### Calculated density of states near the Fermi level, work function and net spin moment per atom of films that contain cobalt

We report the density of states near the Fermi level, work function and net spin moment per atom of 8 films that contain cobalt. Every value results from a calculation with r2SCAN in VASP. A preceding relaxation with PBEsol provides the crystal structures used here.

| crystal | crystal structure | film | DOS within 0.2 eV of the Fermi level (states/eV per atom) | work function (eV) | net moment per atom (μB) |
|---|---|---|---|---|---|
| Fe2CoNi(001) | Cmcm | 8.1 Å | 0.45 | 4.848 | 2.105 |
| FeCo(001) | P2/c | 5.7 Å | 0.63 | 4.264 | 2.403 |
| CoCu2(001) | I4/mmm | 5.5 Å | 0.69 | 4.685 | 0.586 |
| AlFe3Co2(110) | P4/mmm | 3.9 Å | 0.60 | 4.740 | 1.935 |
| Co2NiCu2(001) | Immm | 6.2 Å | 0.96 | 4.287 | 0.923 |
| CoRh(11-20) | WC type | 7.9 Å | 0.90 | 4.422 | 1.489 |
| Co3Pt(111) | Cu3Au type | 8.3 Å | 0.95 | 5.016 | 1.509 |
| CoNi6(100) | C2/m | 5.0 Å | 1.15 | 4.634 | 0.918 |

FeCo(001) has the largest net spin moment per atom in the table (2.403 μB), and CoCu2(001) has the smallest net spin moment per atom (0.586 μB). The net spin moment per atom and the density of states near the Fermi level run in opposite directions: where the net spin moment per atom is larger, the density of states near the Fermi level is usually lower. Compared with CoCu2(001), Co2NiCu2(001) has a larger net spin moment per atom (0.923 μB against 0.586 μB), yet a higher density of states near the Fermi level (0.96 states/eV per atom against 0.69 states/eV per atom), contrary to the trend. Averaged over the 3 crystals that contain iron, the net spin moment per atom is 2.148 μB. The other crystals give a mean of 1.085 μB.